# Crystals of space group Pmn2_1 that contain hydrogen: calculated Poisson's ratio, lattice parameter b, longitudinal speed of sound and transverse speed of sound

Using the unnamed code with PBE, we calculated the Poisson's ratio, lattice parameter b, longitudinal speed of sound and transverse speed of sound of 6 crystals of space group Pmn2_1 that contain hydrogen, and the results are collected in the table.

| crystal | Poisson's ratio | b (Å) | longitudinal speed of sound (km/s) | transverse speed of sound (km/s) |
|---|---|---|---|---|
| GaHO2 | 0.2259 | 4.4002 | 6.79 | 4.043 |
| LiAgH2 | 0.2846 | 5.3675 | 4.03 | 2.209 |
| YHO2 | 0.2656 | 4.8821 | 6.35 | 3.585 |
| AlHO2 | 0.1657 | 4.2668 | 9.73 | 6.162 |
| InHO2 | 0.2766 | 4.6514 | 5.73 | 3.184 |
| LuHO2 | 0.2546 | 4.8186 | 4.97 | 2.851 |

Sorting by lattice parameter b shows a tendency: the larger the lattice parameter b, the lower the longitudinal speed of sound, with some departures. YHO2 and InHO2 run against this tendency: YHO2 has the larger lattice parameter b of the two (4.8821 Å against 4.6514 Å), yet its longitudinal speed of sound is higher (6.35 km/s against 5.73 km/s). Along the series AlHO2 4.2668 Å, GaHO2 4.4002 Å, InHO2 4.6514 Å, only one element changes, moving down its group, and the lattice parameter b rises at each step. At 5.3675 Å, the lattice parameter b of LiAgH2 is the largest listed. AlHO2 sits at the other end with 4.2668 Å.